Calculated surface energy and minimum direct gap of films with (100) faces

The table lists the surface energy and minimum direct gap of 16 films with (100) faces, calculated with PBEsol in GPAW.

```
crystal          crystal structure    film  surface energy (J/m²)  minimum direct gap (eV)
ZrO2(100)                   P2_1/c   5.1 Å                   1.48                      3.4
Si2GeC(100)                 Pmn2_1  10.1 Å                   1.06                      0.7
Ga4InAs5(100)                  I-4   4.6 Å                   1.00                      0.5
WO3(100)                    P4/ncc  13.2 Å                   0.89                      1.1
BaHfTe3(100)                  Pnma   4.0 Å                   0.68                      0.3
BaCdAsF(100)                P4/nmm  13.1 Å                   0.67                      1.0
TiO2(100)                 I4_1/amd   7.5 Å                   0.65                      2.8
MgCdF4(100)                   Cmmm  10.4 Å                   0.62                      3.2
Al2GaSb2As(100)               Imm2   8.5 Å                   0.62                      1.0
Al2Ga3Sb5(100)                Imm2   8.7 Å                   0.59                      0.6
AlGa2SbAs2(100)             Pmn2_1   4.1 Å                   0.55                      1.5
In3SbP2(100)                 I-4m2   4.3 Å                   0.47                      1.0
AlInO3(100)                   C2/m   6.3 Å                   0.47                      2.7
Bi2SO2(100)                 I4/mmm   3.8 Å                   0.40                      1.7
Ag2Se(100)                    Cmcm   4.6 Å                   0.36                      1.9
BaTe3(100)                 P-42_1m  15.8 Å                   0.29                      1.0
```

Of the crystals listed, ZrO2(100) has the highest surface energy, at 1.48 J/m², and BaTe3(100) the lowest, at 0.29 J/m². The surface energy and the minimum direct gap do not appear to be related in any clear way here.